## Density of states near the Fermi level, distance to the site's neighbours and substitution energy of copper-doped crystals

We have now calculated the density of states near the Fermi level, distance to the site's neighbours and substitution energy for 12 copper-doped crystals, using PBEsol in the unnamed code, and the results are collected in the table.

```
crystal,crystal structure,defect,DOS within 0.4 eV of the Fermi level (states/eV per atom),mean distance to neighbours (Å),substitution energy (eV)
Pt2PbO4,P-1,"Cu-doped, cell of 28 atoms",0.35,1.92,0.170
AlPt3,P4/mbm,"Cu-doped, cell of 32 atoms",0.49,2.77,0.225
ThAl2Au2,P4/nmm,"Cu-doped, cell of 30 atoms",0.42,2.44,0.927
Co3NiSi4,R3,"Cu-doped, cell of 32 atoms",0.36,2.54,1.484
Co3NiSi3Ge,R3,"Cu-doped, cell of 32 atoms",0.34,2.55,-0.063
YMgAg,P-62m,"Cu-doped, cell of 27 atoms",0.85,2.96,0.346
FeNi6Pt,Fm-3m,"Cu-doped, cell of 32 atoms",1.16,2.53,0.039
Co5NiS8,F-43m,"Cu-doped, cell of 56 atoms",0.59,2.20,0.418
Ni3S4,Fd-3m,"Cu-doped, cell of 28 atoms",0.61,2.22,0.586
Ni3PdSi4,Pm,"Cu-doped, cell of 32 atoms",0.29,2.54,1.235
PtMo3,Pm-3n,"Cu-doped, cell of 32 atoms",0.94,2.72,0.900
TaNi5,F-43m,"Cu-doped, cell of 24 atoms",0.80,2.74,0.086
```

As far as this table goes, the density of states near the Fermi level and the substitution energy look unrelated. The 3 crystals that contain silicon have a mean substitution energy of 0.885 eV, compared with 0.411 eV for the rest. Of the crystals in the table, Cu-doped Co3NiSi4 has the highest substitution energy, at 1.484 eV, and Cu-doped Co3NiSi3Ge the lowest, at −0.063 eV.

The defects are neutral, and their energies are for atoms exchanged with the pure elements.